The table lists ionisation energy and minimum direct gap for 20 films with (11-20) faces. All values were calculated with LDA in CP2K. Structures were taken from an earlier relaxation with r2SCAN.

| crystal | crystal structure | film | ionisation energy (eV) | minimum direct gap (eV) |
|---|---|---|---|---|
| RbSbF6(11-20) | R-3 | 7.7 Å | 10.0 | 5.14 |
| GaInF6(11-20) | R-3 | 5.2 Å | 10.1 | 3.66 |
| Al2O3(11-20) | R3m | 7.5 Å | 6.9 | 3.33 |
| MgCdS2(11-20) | R3m | 4.1 Å | 6.6 | 2.70 |
| ZnS(11-20) | R3m | 7.6 Å | 6.2 | 2.49 |
| MgTe(11-20) | wurtzite | 11.4 Å | 6.1 | 2.49 |
| CdPbSeS(11-20) | R3m | 4.0 Å | 5.3 | 2.05 |
| Ga4CdAs4S(11-20) | R3m | 4.0 Å | 5.4 | 1.95 |
| InAgSe2(11-20) | P3m1 | 4.3 Å | 5.9 | 1.86 |
| AlGa2As3(11-20) | P3m1 | 4.0 Å | 5.4 | 1.85 |
| NaSbO3(11-20) | R-3 | 8.0 Å | 7.0 | 1.80 |
| Zn2CdSe3(11-20) | P3m1 | 8.2 Å | 5.8 | 1.57 |
| Pb5Se2S3(11-20) | R-3m | 4.2 Å | 5.0 | 1.48 |
| ZnCdHgTe3(11-20) | P3m1 | 6.7 Å | 5.3 | 1.32 |
| ScTlS2(11-20) | P6_3/mmc | 9.3 Å | 4.6 | 1.30 |
| Al3Ga2Sb5(11-20) | R3m | 8.7 Å | 4.9 | 1.16 |
| ZnHg4Te5(11-20) | R3m | 6.8 Å | 5.2 | 1.01 |
| ScAl2InN4(11-20) | P3m1 | 5.0 Å | 4.9 | 0.99 |
| ScGaCu2O4(11-20) | P-3m1 | 4.6 Å | 4.7 | 0.88 |
| GaInAsN(11-20) | R3m | 5.4 Å | 4.9 | 0.44 |

Of all crystals listed, RbSbF6(11-20) has the largest minimum direct gap (5.14 eV) and GaInAsN(11-20) the smallest (0.44 eV). A higher ionisation energy tends to go with a larger minimum direct gap. This is a tendency, not a strict rule. An exception: NaSbO3(11-20) has a higher ionisation energy than MgTe(11-20) (7.0 eV against 6.1 eV), yet its minimum direct gap of 1.80 eV is smaller than the 2.49 eV of MgTe(11-20).